Shear modulus, transverse speed of sound and elastic constant C11 across a set of crystals of three elements

For 9 crystals of three elements, the table gives the shear modulus, transverse speed of sound and elastic constant C11 obtained from SG4 calculations in VASP 6.6.1.

| crystal | shear modulus (GPa) | transverse speed of sound (km/s) | C11 (GPa) |
|---|---|---|---|
| SrGeO3 (cubic perovskite) | 127.0 | 4.50 | 311.7 |
| CaGeO3 (cubic perovskite) | 125.3 | 4.95 | 336.2 |
| Al2CoRu (P4/mmm) | 119.7 | 4.07 | 325.6 |
| BaGeO3 (cubic perovskite) | 117.5 | 4.04 | 269.4 |
| MgGa2O4 (spinel) | 77.2 | 3.86 | 235.3 |
| Ga2TeS2 (I4_1md) | 19.8 | 2.12 | 57.0 |
| Ga2TeSe2 (I4_1md) | 16.1 | 1.79 | 51.6 |
| ScCuSe2 (I-42d) | 5.4 | 1.07 | 72.5 |
| Hg3PbTe4 (P-43m) | 4.4 | 0.77 | 43.0 |

Where the transverse speed of sound is higher, the shear modulus is usually higher too. Compare CaGeO3 and SrGeO3. Although the transverse speed of sound of CaGeO3 is higher (4.95 km/s against 4.50 km/s), its shear modulus (125.3 GPa) is lower than the 127.0 GPa of SrGeO3. Down one group of the periodic table, the series CaGeO3 4.95 km/s, SrGeO3 4.50 km/s, BaGeO3 4.04 km/s shows a transverse speed of sound that decreases at each step.